Listed below are 9 crystals of space group Pm-3m that contain nitrogen together with their minimum optical phonon frequency, entropy at 298 K, heat capacity at 300 K and lattice parameter a. These values were obtained from PET-OMAD-S calculations in UPET.

```
crystal  min. optical phonon at Γ (cm⁻¹)  entropy at 298 K (J/(K·mol of atoms))  isobaric heat capacity at 300 K (J/(K·mol of atoms))  a (Å)
Ti4C3N                               275                                   13.0                                                 17.49   4.27
Ti4CN3                               267                                   13.8                                                 17.88   4.22
Zr4CN3                               198                                   18.2                                                 19.55   4.58
Hf4CN3                               147                                   21.3                                                 19.53   4.52
Ca3SbN                               116                                   30.3                                                 22.98   4.80
Ca3GeN                               116                                   31.4                                                 23.11   4.75
Lu3InN                                96                                   37.3                                                 23.35   4.63
Sr3SbN                                78                                   39.3                                                 23.61   5.13
Sr3BiN                                72                                   40.9                                                 24.29   5.17
```

The minimum optical phonon frequency ranges from 72 cm⁻¹ for Sr3BiN to 275 cm⁻¹ for Ti4C3N. The entropy at 298 K tends to decrease as the minimum optical phonon frequency increases. Crystals whose minimum optical phonon frequency is higher mostly show a lower entropy at 298 K. Averaged over the 4 crystals that contain carbon, the minimum optical phonon frequency is 222 cm⁻¹. For the others, the average is 96 cm⁻¹. Substituting one element by its heavier group neighbours lowers the minimum optical phonon frequency step by step (Ti4CN3 267 cm⁻¹, Zr4CN3 198 cm⁻¹, Hf4CN3 147 cm⁻¹).